### Results for crystals that contain tin: minimum direct gaps

The table covers 17 crystals that contain tin. Their minimum direct gaps were obtained from calculations with LDA in CP2K 2026.2. Geometries were taken from a prior relaxation with rev-vdW-DF2. The mean atomic mass follows directly from the composition and is not a calculated quantity.

<table>
<tr><th>crystal</th><th>structure</th><th>mean atomic mass (u)</th><th>minimum direct gap (eV)</th></tr>
<tr><td>SnBiSbTe4</td><td>R3m</td><td>137.12</td><td>0.183</td></tr>
<tr><td>Sn2SbS2I3</td><td>Cmcm</td><td>100.50</td><td>0.575</td></tr>
<tr><td>SnSe</td><td>Pnma</td><td>98.84</td><td>0.605</td></tr>
<tr><td>Mg2CdSn5Se8</td><td>Pm</td><td>86.65</td><td>0.680</td></tr>
<tr><td>ZnSnO2</td><td>R-3m</td><td>54.02</td><td>0.688</td></tr>
<tr><td>GeSnSe2</td><td>Pmc2_1</td><td>87.32</td><td>0.806</td></tr>
<tr><td>CdSn3O4</td><td>C2/m</td><td>66.57</td><td>0.976</td></tr>
<tr><td>CdSn3O4</td><td>P4mm</td><td>66.57</td><td>1.244</td></tr>
<tr><td>MgSnO2</td><td>Pmm2</td><td>43.75</td><td>1.409</td></tr>
<tr><td>SnO</td><td>Cmce</td><td>67.35</td><td>1.536</td></tr>
<tr><td>MgZnSn2O4</td><td>P4mm</td><td>48.89</td><td>1.546</td></tr>
<tr><td>MgSn3O4</td><td>I4mm</td><td>55.55</td><td>1.692</td></tr>
<tr><td>MgSn3O4</td><td>P4mm</td><td>55.55</td><td>1.796</td></tr>
<tr><td>Sn3SeO6</td><td>P-1</td><td>53.11</td><td>1.817</td></tr>
<tr><td>ZnSnO2</td><td>Aem2</td><td>54.02</td><td>1.993</td></tr>
<tr><td>Mg2GeSnO4</td><td>Cm</td><td>37.99</td><td>2.034</td></tr>
<tr><td>MoSnO5</td><td>P2_1/m</td><td>42.09</td><td>2.541</td></tr>
</table>

MoSnO5 has the largest minimum direct gap in the table (2.541 eV), and SnBiSbTe4 has the smallest minimum direct gap (0.183 eV). Crystals with a larger minimum direct gap tend to have a lower mean atomic mass. SnO and ZnSnO2 (R-3m) do not follow this: SnO has the larger minimum direct gap (1.536 eV against 0.688 eV), but its mean atomic mass is higher (67.35 u against 54.02 u). Of the entries, 12 contain oxygen. Their mean minimum direct gap is 1.606 eV, compared with 0.570 eV for the remainder.